## Mean nearest-neighbour distance and Debye temperature of crystals of space group P3m1

Here are 8 crystals of space group P3m1, and for each one we've got the mean nearest-neighbour distance and Debye temperature, computed with PBEsol using GPAW 26.7.0.

<table>
<tr><th>crystal</th><th>mean nearest-neighbour distance (Å)</th><th>elastic Debye temperature (K)</th></tr>
<tr><td>Cd2HgTe3</td><td>2.805</td><td>151.14</td></tr>
<tr><td>MgCd2Te2Se</td><td>2.707</td><td>177.19</td></tr>
<tr><td>Mg3HgSe2S2</td><td>2.510</td><td>222.89</td></tr>
<tr><td>AlTlAsP</td><td>2.449</td><td>261.18</td></tr>
<tr><td>GaAlSb2</td><td>2.652</td><td>264.63</td></tr>
<tr><td>GaInAs2</td><td>2.510</td><td>269.42</td></tr>
<tr><td>WMoC</td><td>2.105</td><td>503.12</td></tr>
<tr><td>ZnSiN2</td><td>1.783</td><td>671.39</td></tr>
</table>

ZnSiN2 has the highest Debye temperature here, 671.39 K. At the other end is Cd2HgTe3, with 151.14 K. Crystals with a larger mean nearest-neighbour distance mostly have a lower Debye temperature. It doesn't hold for GaAlSb2 compared with Mg3HgSe2S2. Its mean nearest-neighbour distance is larger (2.652 Å against 2.510 Å), yet its Debye temperature, at 264.63 K, is higher than that of Mg3HgSe2S2, at 222.89 K.